For 9 films that contain nickel, the table gives the work function and density of states near the Fermi level as calculated with LDA using CP2K. The crystal structures were relaxed with r2SCAN beforehand.

```
crystal        crystal structure    film  work function (eV)  DOS within 0.2 eV of the Fermi level (states/eV per atom)
KNi2Se2(100)              I4/mmm   5.8 Å                3.82                                                        1.2
TlNi2S2(101)              I4/mmm   7.1 Å                4.84                                                        0.9
LaNi2P2(100)              I4/mmm   5.9 Å                4.04                                                        0.8
La2InNi2(100)             P4/mbm  11.3 Å                2.90                                                        0.8
CoNiSiGe(110)               Pmm2   8.9 Å                4.90                                                        0.6
CoNiGe2(010)              Pmc2_1   5.9 Å                4.42                                                        0.5
NiCu6(100)                  C2/m   8.3 Å                4.97                                                        0.4
TiNi3(0001)             P6_3/mmc  18.5 Å                5.15                                                        0.4
CoNi2Si6(100)               Immm   7.6 Å                5.09                                                        0.3
```

KNi2Se2(100) has the highest density of states near the Fermi level in the table (1.2 states/eV per atom). The lowest belongs to CoNi2Si6(100) (0.3 states/eV per atom). As a rule, the density of states near the Fermi level is lower where the work function is larger, with some exceptions.

One exception is TlNi2S2(101). It has a larger work function than LaNi2P2(100), 4.84 eV against 4.04 eV, but a higher density of states near the Fermi level, 0.9 states/eV per atom against 0.8 states/eV per atom. The 3 crystals that contain cobalt have a mean density of states near the Fermi level of 0.5 states/eV per atom. The others average 0.8 states/eV per atom.